**Results for palladium vacancies, outward shift of the neighbours, maximum shift of a host atom and defect formation energy**

The table below lists outward shift of the neighbours, maximum shift of a host atom and defect formation energy for 15 palladium vacancies, all calculated with PBEsol in the unnamed code.

```json
[
  {"crystal": "ThPd3", "crystal structure": "P6_3/mmc", "defect": "Pd vacancy (site 1 of 2), cell of 31 atoms", "mean outward shift of neighbours (Å)": -0.02, "max. shift of a host atom (Å)": 0.1, "defect formation energy (eV)": 2.0},
  {"crystal": "CaNbPd6", "crystal structure": "P4/mmm", "defect": "Pd vacancy (next to 2 Ca, 2 Nb and 8 Pd), cell of 31 atoms", "mean outward shift of neighbours (Å)": -0.03, "max. shift of a host atom (Å)": 0.2, "defect formation energy (eV)": 2.0},
  {"crystal": "Ni3Pd2PtSi3", "crystal structure": "Amm2", "defect": "Pd vacancy, cell of 35 atoms", "mean outward shift of neighbours (Å)": -0.02, "max. shift of a host atom (Å)": 0.1, "defect formation energy (eV)": 1.8},
  {"crystal": "Pd", "crystal structure": "fcc", "defect": "Pd vacancy, cell of 26 atoms", "mean outward shift of neighbours (Å)": -0.04, "max. shift of a host atom (Å)": 0.0, "defect formation energy (eV)": 1.5},
  {"crystal": "LuInPd", "crystal structure": "P-62m", "defect": "Pd vacancy (next to 6 In and 3 Lu), cell of 26 atoms", "mean outward shift of neighbours (Å)": -0.09, "max. shift of a host atom (Å)": 0.3, "defect formation energy (eV)": 1.4},
  {"crystal": "LaScPd6", "crystal structure": "P4/mmm", "defect": "Pd vacancy (next to 8 Pd and 4 Sc), cell of 31 atoms", "mean outward shift of neighbours (Å)": -0.03, "max. shift of a host atom (Å)": 0.1, "defect formation energy (eV)": 2.0},
  {"crystal": "FeNi4Pd2Pt", "crystal structure": "P4mm", "defect": "Pd vacancy, cell of 31 atoms", "mean outward shift of neighbours (Å)": -0.06, "max. shift of a host atom (Å)": 0.1, "defect formation energy (eV)": 1.5},
  {"crystal": "Pd2Si", "crystal structure": "Pnma", "defect": "Pd vacancy (4-fold site), cell of 23 atoms", "mean outward shift of neighbours (Å)": -0.09, "max. shift of a host atom (Å)": 0.2, "defect formation energy (eV)": 1.7},
  {"crystal": "Cu4Pd", "crystal structure": "I4/m", "defect": "Pd vacancy, cell of 29 atoms", "mean outward shift of neighbours (Å)": -0.06, "max. shift of a host atom (Å)": 0.1, "defect formation energy (eV)": 1.6},
  {"crystal": "FePd3", "crystal structure": "Cu3Au type", "defect": "Pd vacancy, cell of 31 atoms", "mean outward shift of neighbours (Å)": -0.05, "max. shift of a host atom (Å)": 0.1, "defect formation energy (eV)": 1.7},
  {"crystal": "Pd5PtSi3", "crystal structure": "Amm2", "defect": "Pd vacancy (site 1 of 3), cell of 35 atoms", "mean outward shift of neighbours (Å)": -0.07, "max. shift of a host atom (Å)": 0.2, "defect formation energy (eV)": 1.6},
  {"crystal": "PdSi", "crystal structure": "Pnma", "defect": "Pd vacancy, cell of 31 atoms", "mean outward shift of neighbours (Å)": -0.09, "max. shift of a host atom (Å)": 0.2, "defect formation energy (eV)": 0.9},
  {"crystal": "PdPtGe2", "crystal structure": "Pmn2_1", "defect": "Pd vacancy, cell of 31 atoms", "mean outward shift of neighbours (Å)": -0.08, "max. shift of a host atom (Å)": 0.2, "defect formation energy (eV)": 1.4},
  {"crystal": "CuPd3", "crystal structure": "I4/mmm", "defect": "Pd vacancy (site 2 of 2), cell of 31 atoms", "mean outward shift of neighbours (Å)": -0.04, "max. shift of a host atom (Å)": 0.1, "defect formation energy (eV)": 1.3},
  {"crystal": "PdPtW", "crystal structure": "Imm2", "defect": "Pd vacancy, −1.2% biaxial strain in the (001) plane, cell of 26 atoms", "mean outward shift of neighbours (Å)": -0.03, "max. shift of a host atom (Å)": 0.1, "defect formation energy (eV)": 2.3}
]
```

In general, a larger outward shift of the neighbours comes with a higher defect formation energy in this table. The Pd vacancy in CuPd3 goes against this: its outward shift of the neighbours is larger than that of the Pd vacancy in Pd2Si (-0.04 Å against -0.09 Å), yet its defect formation energy is lower, 1.3 eV against 1.7 eV. For the Pd vacancy in PdSi the defect formation energy is 0.9 eV, the lowest in the set, whereas the Pd vacancy in PdPtW reaches 2.3 eV, the highest. Defect energies are for the neutral state, taking the pure elements as the source and sink of atoms.